The elastic constant C12, maximum zone-centre phonon frequency without LO shift and estimated Vickers hardness of crystals of space group R3m that contain phosphorus

Using the unnamed code with PBEsol, the elastic constant C12, maximum zone-centre phonon frequency without LO shift and estimated Vickers hardness were calculated for 7 crystals of space group R3m that contain phosphorus, and the table below gives the values.

| crystal | C12 (GPa) | max. phonon at Γ, no LO shift (cm⁻¹) | estimated Vickers hardness (GPa) |
|---|---|---|---|
| Al5SbAs3P | 43.85 | 426.68 | 5.70 |
| Al2GaIn2P5 | 50.01 | 445.68 | 6.03 |
| Al3B2AsP4 | 50.72 | 706.90 | 8.64 |
| Al2In3P5 | 49.25 | 439.18 | 5.51 |
| Ga4SbAs2P | 42.54 | 351.55 | 5.79 |
| Al5Sb3P2 | 38.86 | 430.52 | 5.06 |
| In7As6P | 39.32 | 308.66 | 4.06 |

A tendency can be seen for the elastic constant C12 to be higher in crystals whose estimated Vickers hardness is higher. An exception to the tendency is found in Ga4SbAs2P and Al2In3P5, where the estimated Vickers hardness is higher for Ga4SbAs2P (5.79 GPa versus 5.51 GPa) while the elastic constant C12 of Ga4SbAs2P is lower (42.54 GPa versus 49.25 GPa).

At one end of the range lies Al3B2AsP4, with an elastic constant C12 of 50.72 GPa. At the other lies Al5Sb3P2, with 38.86 GPa. A mean elastic constant C12 of 41.75 GPa is found for the 3 crystals that contain antimony, compared with 47.33 GPa for the others.